Films that contain thorium: calculated mean nearest-neighbour distance, work function and surface energy

Each of the 14 films that contain thorium in the table was calculated with r2SCAN in the unnamed code, and the columns give the resulting mean nearest-neighbour distance, work function and surface energy.

| crystal | crystal structure | film | mean nearest-neighbour distance (Å) | work function (eV) | surface energy (J/m²) |
|---|---|---|---|---|---|
| ThSb(001) | rock salt | 18.9 Å | 3.138 | 3.394 | 0.65 |
| ThPb(11-20) | R-3m | 3.5 Å | 3.264 | 3.293 | 0.93 |
| ThCd3(0001) | P6_3/mmc | 7.3 Å | 3.125 | 3.643 | 1.03 |
| ThGe2(001) | Cmcm | 9.9 Å | 2.738 | 3.611 | 1.05 |
| ThSb2(100) | P4/nmm | 8.7 Å | 3.106 | 4.922 | 1.05 |
| ThCd2(11-20) | P6/mmm | 12.6 Å | 3.066 | 3.941 | 1.06 |
| ThHg2(11-20) | P6_3/mmc | 7.2 Å | 3.059 | 4.082 | 1.15 |
| ThNi2P2(100) | P4/nmm | 4.1 Å | 2.347 | 4.014 | 1.16 |
| Th2Ag(101) | I4/mcm | 4.5 Å | 3.078 | 3.225 | 1.23 |
| ThS(110) | rock salt | 8.0 Å | 2.822 | 3.064 | 1.36 |
| ThCoSi3(100) | I4mm | 10.3 Å | 2.402 | 3.995 | 1.40 |
| ThPt2Si2(100) | P4/nmm | 6.4 Å | 2.554 | 4.166 | 1.57 |
| ThCu2Si2(100) | I4/mmm | 4.1 Å | 2.483 | 3.951 | 1.71 |
| ThWB4(010) | Cmmm | 9.6 Å | 2.043 | 3.112 | 2.33 |

The work function ranges from 3.064 eV for ThS(110) to 4.922 eV for ThSb2(100). The data give no sign of a clear connection between mean nearest-neighbour distance and work function. With 3.125 Å and 3.106 Å, the mean nearest-neighbour distance of ThCd3(0001) and ThSb2(100) is almost equal. Their work function differs clearly, 3.643 eV for ThCd3(0001) and 4.922 eV for ThSb2(100).